Calculations with r2SCAN, carried out in the unnamed plane-wave code, provide the mean nearest-neighbour distance, effective hole mass and band gap of the 10 crystals that contain calcium listed in the table below.

```json
[
  {"crystal": "Ca3GeSe4 (Pmmm)", "mean nearest-neighbour distance (Å)": 2.915, "hole mass (mₑ)": 0.4, "band gap (eV)": 1.6},
  {"crystal": "Ca6SeS5 (P-62m)", "mean nearest-neighbour distance (Å)": 2.859, "hole mass (mₑ)": 0.5, "band gap (eV)": 2.9},
  {"crystal": "BaSrCa2Sb2O (Imm2)", "mean nearest-neighbour distance (Å)": 2.800, "hole mass (mₑ)": 0.3, "band gap (eV)": 1.1},
  {"crystal": "BaCaW2S8 (I-4)", "mean nearest-neighbour distance (Å)": 2.346, "hole mass (mₑ)": 1.6, "band gap (eV)": 1.5},
  {"crystal": "Ca3ZrHf2N6 (C2/m)", "mean nearest-neighbour distance (Å)": 2.298, "hole mass (mₑ)": 0.4, "band gap (eV)": 0.8},
  {"crystal": "CaTiN2 (P3m1)", "mean nearest-neighbour distance (Å)": 2.141, "hole mass (mₑ)": 0.7, "band gap (eV)": 1.9},
  {"crystal": "CaAg2O2 (I4_1/amd)", "mean nearest-neighbour distance (Å)": 2.128, "hole mass (mₑ)": 0.5, "band gap (eV)": 1.7},
  {"crystal": "CaBi2O6 (Pmn2_1)", "mean nearest-neighbour distance (Å)": 2.117, "hole mass (mₑ)": 3.3, "band gap (eV)": 0.7},
  {"crystal": "BaCaWPbO6 (I-4)", "mean nearest-neighbour distance (Å)": 2.115, "hole mass (mₑ)": 1.4, "band gap (eV)": 3.1},
  {"crystal": "CaMgO4 (P2_1/c)", "mean nearest-neighbour distance (Å)": 1.718, "hole mass (mₑ)": 2.0, "band gap (eV)": 4.2}
]
```

The largest effective hole mass in the table belongs to CaBi2O6, at 3.3 mₑ, while the smallest is that of BaSrCa2Sb2O, at 0.3 mₑ. As a general tendency, rather than a rule, the crystals with a larger effective hole mass are those with a smaller mean nearest-neighbour distance. BaCaW2S8 departs from this tendency: its effective hole mass is larger than that of CaAg2O2 (1.6 mₑ against 0.5 mₑ), yet its mean nearest-neighbour distance is larger (2.346 Å against 2.128 Å). The same irregularity appears for Ca6SeS5 relative to Ca3ZrHf2N6. Here Ca6SeS5 has the larger effective hole mass of the two, with 0.5 mₑ against 0.4 mₑ, and yet its mean nearest-neighbour distance is larger, amounting to 2.859 Å as against 2.298 Å for Ca3ZrHf2N6.